# Calculated values of minimum direct gap and lattice parameter a for crystals of space group R-3m that contain selenium

The following table contains calculated minimum direct gap and lattice parameter a for 7 crystals of space group R-3m that contain selenium. The calculations were done with r2SCAN-L in VASP. I derived the mean atomic mass from the chemical formula, not from the calculations.

| crystal | minimum direct gap (eV) | a (Å) | mean atomic mass (u) |
|---|---|---|---|
| Mg2SeS | 3.2 | 3.754 | 40 |
| Ca2SeS | 3.2 | 4.091 | 48 |
| Sr2SeS | 3.1 | 4.339 | 72 |
| CsYSe2 | 2.7 | 4.235 | 95 |
| CsLaSe2 | 2.7 | 4.471 | 107 |
| Ba2SeS | 2.4 | 4.597 | 96 |
| CsScSe2 | 2.2 | 4.040 | 84 |

Of the crystals in the table, Ba2SeS has the largest lattice parameter a (4.597 Å) and Mg2SeS the smallest (3.754 Å). There is a general tendency for the mean atomic mass to be higher when the lattice parameter a is larger. This does not hold for Ca2SeS and CsScSe2. Although the lattice parameter a of Ca2SeS is larger (4.091 Å compared with 4.040 Å), its mean atomic mass of 48 u is lower than the 84 u of CsScSe2. Replacing one element by the elements below it in the same group raises the lattice parameter a at every step, as the series Mg2SeS 3.754 Å, Ca2SeS 4.091 Å, Sr2SeS 4.339 Å, Ba2SeS 4.597 Å shows.